# Formation energy and Young's modulus in crystals of space group I4mm that contain nickel from calculations

This table lists the formation energy and Young's modulus of 10 crystals of space group I4mm that contain nickel. The values were calculated with MACE-MPA-0 in MACE 0.3.16.

| crystal | formation energy (eV/atom) | Young's modulus (GPa) |
|---|---|---|
| CoNiRu | 0.143 | 308 |
| MnFeNi | 0.023 | 184 |
| BaGaNi2Si | -0.436 | 44 |
| NiMoGe | -0.010 | 88 |
| Mn2CoNi2 | 0.005 | 225 |
| NiPt3Si4 | -0.547 | 182 |
| NiCuRu | 0.158 | 215 |
| VCoNiSi6 | -0.302 | 149 |
| LuNiPtSi2 | -0.830 | 115 |
| CeGaNi2As | -0.676 | 90 |

When the Young's modulus is higher, the formation energy is usually higher too. One exception can be seen when NiPt3Si4 is compared with NiMoGe. NiPt3Si4 has the higher Young's modulus, 182 GPa against 88 GPa. But its formation energy is lower, -0.547 eV/atom against -0.010 eV/atom. MnFeNi and NiPt3Si4 have nearly the same Young's modulus, 184 GPa and 182 GPa. Their formation energy, however, is clearly different: 0.023 eV/atom against -0.547 eV/atom.